### Exercise: volume per atom, formation energy and density across crystals that contain zinc

In this exercise we work with 14 crystals that contain zinc, whose volume per atom, formation energy and density were computed at the PBEsol level in VASP 6.6.1. Mean atomic masses need no calculation of this kind, since they follow from the formula.

\begin{tabular}{lrrrr}
\hline
crystal & volume per atom (Å³) & mean atomic mass (u) & formation energy (eV/atom) & density (g/cm³) \\
\hline
LaZnPt2 (P4/mmm) & 18.608 & 148.61 & -0.6699 & 13.262 \\
Li2Zn5Pt5 (Cmm2) & 16.424 & 109.68 & -0.3546 & 11.089 \\
ZnCd5O6 (P-3m1) & 12.466 & 60.29 & -1.1085 & 8.031 \\
Zn2Hg3Te4Se (Imm2) & 30.690 & 132.19 & -0.2491 & 7.152 \\
ZnNi4O5 (Immm) & 8.979 & 38.01 & -0.7146 & 7.030 \\
Zn5Sb (R32) & 18.537 & 74.78 & 0.1217 & 6.699 \\
Zn2Pb3Se2S3 (Cm) & 26.258 & 100.65 & -0.5114 & 6.365 \\
Zn6AsP3 (R-3m) & 18.284 & 56.01 & 0.0284 & 5.087 \\
MgZnAl2Ga2O8 (Imm2) & 9.964 & 29.36 & -2.4869 & 4.894 \\
MgZn3Se4 (Cc) & 23.327 & 67.04 & -0.7895 & 4.772 \\
Mg2ZnCdO4 (P-4m2) & 12.850 & 36.30 & -1.9632 & 4.691 \\
Mg2ZnN2 (I4/mmm) & 11.850 & 28.40 & -0.5658 & 3.980 \\
Mg6ZnCdO8 (Cm) & 12.374 & 28.23 & -2.3335 & 3.788 \\
K8ZnHgAs2P2 (Pm) & 35.291 & 56.47 & -0.3952 & 2.657 \\
\hline
\end{tabular}

Of all entries, LaZnPt2 shows the highest density (13.262 g/cm³), while K8ZnHgAs2P2 shows the lowest (2.657 g/cm³). Next, set mean atomic mass against density. On the whole, the crystals with a higher mean atomic mass are those with a higher density. MgZn3Se4 runs against this trend. Its mean atomic mass is higher than that of ZnNi4O5 (67.04 u against 38.01 u), yet its density is lower (4.772 g/cm³ against 7.030 g/cm³). Although its atoms are heavier, MgZn3Se4 is the less dense of the two. The reason is that they take up more room: the volume per atom is 23.327 Å³ for MgZn3Se4 against 8.979 Å³ for ZnNi4O5, and density is the mean atomic mass divided by the volume per atom. Splitting the table helps. For the 5 crystals that contain magnesium, the mean density is 4.425 g/cm³, and for the remaining ones it is 7.486 g/cm³. Not all of the crystals here need be makeable, and calculations of this kind cannot settle that. Some exist only on paper.